Summary of mean nearest-neighbour distance, formation energy and density across crystals of space group Pmn2_1

Calculated mean nearest-neighbour distance, formation energy and density for 18 crystals of space group Pmn2_1 are tabulated here. Method: optB88-vdW, program: SIESTA 5.4.2. The atomic mass column is taken from the formula and was not calculated.

```
crystal    mean atomic mass (u)  mean nearest-neighbour distance (Å)  formation energy (eV/atom)  density (g/cm³)
PdPtGe2                     112                                2.535                      -0.394             10.8
NiPtGe                      109                                2.406                      -0.207             12.3
NiIrGe                      108                                2.463                      -0.123             13.0
NiPtGe2                     100                                2.460                      -0.274             10.6
TiNiGePb                     97                                2.597                      -0.178              8.5
TiSnSe4                      80                                2.634                      -0.743              5.3
NiPtSi2                      77                                2.379                      -0.481              9.0
NiIrSi2                      77                                2.378                      -0.544              9.2
GaInAsP                      73                                2.475                      -0.292              4.7
Ge2SeS                       64                                2.561                      -0.389              4.5
TiVNiGe                      58                                2.524                      -0.289              6.9
NiPdSi2                      55                                2.371                      -0.377              6.5
Ni2SiGe                      55                                2.335                      -0.320              6.9
Cu2HgSiO4                    52                                1.831                      -1.377              7.1
TiNiSiGe                     52                                2.422                      -0.319              6.0
ScNbSi2                      49                                2.556                      -0.684              4.8
CoNiSi2                      43                                2.290                      -0.456              5.9
ScVSi2                       38                                2.504                      -0.550              4.0
```

The mean atomic mass and the density tend to rise together, with some exceptions. The comparison between TiSnSe4 and Cu2HgSiO4 breaks the pattern. The mean atomic mass is 80 u for TiSnSe4 and 52 u for Cu2HgSiO4, but the density of TiSnSe4, 5.3 g/cm³, is lower than the 7.1 g/cm³ found for Cu2HgSiO4.

TiSnSe4 is less dense than Cu2HgSiO4 despite heavier atoms. The cause is the volume per atom, 25.4 Å³ for TiSnSe4 and 12.3 Å³ for Cu2HgSiO4, as density depends only on mass and volume per atom. The density ranges from 4.0 g/cm³ for ScVSi2 to 13.0 g/cm³ for NiIrGe. Mean density: 10.7 g/cm³ for the 4 crystals that contain platinum, 6.7 g/cm³ for the rest.